The table lists 9 hydrogen interstitials together with their defect formation energy and maximum shift of a host atom, as calculated with r2SCAN in GPAW.

| crystal | crystal structure | defect | defect formation energy (eV) | max. shift of a host atom (Å) |
|---|---|---|---|---|
| TaB2 | P6/mmm | H interstitial, cell of 25 atoms | 2.73 | 0.081 |
| Li2S | antifluorite | H interstitial, cell of 49 atoms | 2.11 | 0.026 |
| ZrSnS4 | Imma | H interstitial, cell of 25 atoms | 0.16 | 0.186 |
| TaNbP2 | Cm | H interstitial, cell of 25 atoms | -0.01 | 0.037 |
| MgZn4O5 | Cm | H interstitial, cell of 31 atoms | 1.73 | 0.364 |
| GeO2 | P4_2/mnm | H interstitial, cell of 25 atoms | 2.31 | 0.223 |
| Na2H | CdI2 type | H interstitial, cell of 28 atoms | -0.12 | 0.077 |
| SrCl2 | fluorite | H interstitial, cell of 25 atoms | 2.20 | 0.010 |
| Ta2O5 | Pbam | H interstitial, cell of 29 atoms | 1.30 | 0.400 |

At the top end of the defect formation energy column is the H interstitial in TaB2 (2.73 eV), and at the bottom end is the H interstitial in Na2H (-0.12 eV). Knowing the defect formation energy of a crystal in this table tells us little about its maximum shift of a host atom.